# Comparison of density, formation energy and mean nearest-neighbour distance across crystals that contain molybdenum

For 7 crystals that contain molybdenum, we calculated the density, formation energy and mean nearest-neighbour distance with PBE+D3(BJ) in GPAW, and the results are collected below. No calculation is needed for the mean atomic mass, which is fixed by the chemical formula.

```
crystal,mean atomic mass (u),density (g/cm³),formation energy (eV/atom),mean nearest-neighbour distance (Å)
TiMoTe4 (Pmn2_1),109,7.5,-0.408,2.7258
Mo5Te3Se7 (Cm),94,7.5,-0.549,2.5623
W2MoSnS8 (P-6m2),70,6.3,-0.717,2.4491
Re2Mo2Se3S5 (Pm),80,7.5,-0.602,2.4221
Mo2SeS3 (C2/m),61,5.7,-0.932,2.4178
NbMoS4 (Pmma),53,4.9,-1.093,2.4172
TaV2MoS8 (P-6m2),53,5.1,-1.034,2.3934
```

Of all the entries, TiMoTe4 comes out with the highest formation energy (−0.408 eV/atom) and NbMoS4 with the lowest formation energy (−1.093 eV/atom). The mean atomic mass and the formation energy go roughly together in this table, in that a higher mean atomic mass usually comes with a higher formation energy.